**Calculated mean nearest-neighbour distances of crystals that contain tantalum**

We compute the mean nearest-neighbour distances of 10 crystals that contain tantalum with PBEsol, using VASP 6.6.1, and collect the results in the table below. We obtain the mean atomic mass from the chemical formula, not from the calculations.

| crystal | structure | mean nearest-neighbour distance (Å) | mean atomic mass (u) |
|---|---|---|---|
| TaNbMoSi6 | P2 | 2.5473 | 59.8 |
| Ta5Nb | P-3m1 | 2.8297 | 166.3 |
| Ta2NbCo12W | I4/mmm | 2.5112 | 84.1 |
| TaWSiC | C2/m | 2.2547 | 101.2 |
| MgTa2O6 | C2/m | 1.8879 | 53.6 |
| HfTiTaSi6 | P2 | 2.5766 | 64.0 |
| TiTaAl6 | C2/m | 2.6946 | 48.8 |
| ZrTa2NbN4 | P2/m | 2.1913 | 75.3 |
| HfTa2C3 | I4/mmm | 2.2278 | 96.1 |
| Sr2ScTaO6 | Pmm2 | 2.1202 | 49.7 |

Across the table, the mean nearest-neighbour distance gives no clear indication of the mean atomic mass. The largest mean nearest-neighbour distance belongs to Ta5Nb (2.8297 Å) and the smallest mean nearest-neighbour distance to MgTa2O6 (1.8879 Å). These calculations do not show whether all of these crystals can be made, and some of them exist only on paper.